Calculations with MACE-MPA-0, carried out in MACE, gave the shear modulus, bulk modulus and mean nearest-neighbour distance of 8 crystals of space group I4mm that contain iridium shown in the table.

```
crystal        shear modulus (GPa)  bulk modulus (GPa)  mean nearest-neighbour distance (Å)
TiAlIr                          73                 170                                2.643
CoNiIrSi6                       49                 176                                2.354
Co3IrRu                        126                 242                                2.532
BaSrIrO4                        47                 113                                2.190
ScIrSi3                         39                 136                                2.442
CoIrRuSi6                       31                 171                                2.382
Pt3IrSi4                        68                 196                                2.424
Al6Ni2PtRh2Ir                   73                 196                                2.546
```

On the whole, the shear modulus and the mean nearest-neighbour distance rose together: crystals whose shear modulus was higher mostly also had a larger mean nearest-neighbour distance. For CoNiIrSi6 and ScIrSi3, the relation was reversed: CoNiIrSi6 had the higher shear modulus (49 GPa, compared with 39 GPa), yet its mean nearest-neighbour distance (2.354 Å) was smaller than that of ScIrSi3 (2.442 Å). With 2.643 Å, TiAlIr showed the largest mean nearest-neighbour distance of all entries. At the other end, the mean nearest-neighbour distance of BaSrIrO4 was 2.190 Å.